We run SIESTA with vdW-DF-C09 on 8 crystals of space group Pm that contain nitrogen and report their calculated band gap, lattice parameter b and density in the table.

```
crystal,band gap (eV),b (Å),density (g/cm³)
Si3Ge3N8,3.08,3.01,4.232
SiGe5N8,2.25,3.08,4.851
Si2Ge3SnN8,1.99,3.09,4.787
HfGe5N8,1.36,3.16,5.816
Ge5SnN8,1.20,3.16,5.362
SiGe3Sn2N8,1.05,3.18,5.209
Ge3Sn3N8,0.33,3.27,5.583
GaIn3SbN3,0.00,3.45,6.242
```

At 3.45 Å, the lattice parameter b of GaIn3SbN3 exceeds that of every other crystal here, and at 3.01 Å, the lattice parameter b of Si3Ge3N8 falls below all the rest. Crystals with a larger band gap mostly have a smaller lattice parameter b. Averaged over the 4 crystals that contain silicon, the lattice parameter b comes to 3.09 Å, against 3.26 Å for the rest.

Some of these crystals exist only on paper, and calculations like these do not reveal whether every one of them can be made.